# Grüneisen parameter, Poisson's ratio and transverse speed of sound in a set of crystals that contain molybdenum

The table covers 9 crystals that contain molybdenum. Its columns give the Grüneisen parameter, Poisson's ratio and transverse speed of sound, computed with PBEsol in VASP 6.6.1.

| crystal | Grüneisen parameter at 300 K | Poisson's ratio | transverse speed of sound (km/s) |
|---|---|---|---|
| CaMoS4 (I4_1/a) | 1.042 | 0.37 | 2.0 |
| ZrMo2 (cubic Laves) | 1.379 | 0.37 | 2.6 |
| TaMo3 (Fm-3m) | 1.587 | 0.31 | 3.1 |
| Ni4Mo (I4/m) | 1.923 | 0.32 | 3.2 |
| NbMo3 (Cmmm) | 1.590 | 0.31 | 3.3 |
| VMo3 (Fm-3m) | 1.558 | 0.31 | 3.4 |
| ZrMoSi (Pnma) | 1.547 | 0.27 | 3.8 |
| MoP (I4_1md) | 1.513 | 0.28 | 4.0 |
| Al5Mo (P6_322) | 1.628 | 0.19 | 4.9 |

Of all the crystals here, Al5Mo has the highest transverse speed of sound: 4.9 km/s. At the other end sits CaMoS4, with 2.0 km/s. On the whole, a crystal with a higher transverse speed of sound has a lower Poisson's ratio. This is a tendency, not a law. Compare Ni4Mo and TaMo3. Ni4Mo has the higher transverse speed of sound, 3.2 km/s against 3.1 km/s. But its Poisson's ratio, 0.32, is higher than the 0.31 of TaMo3.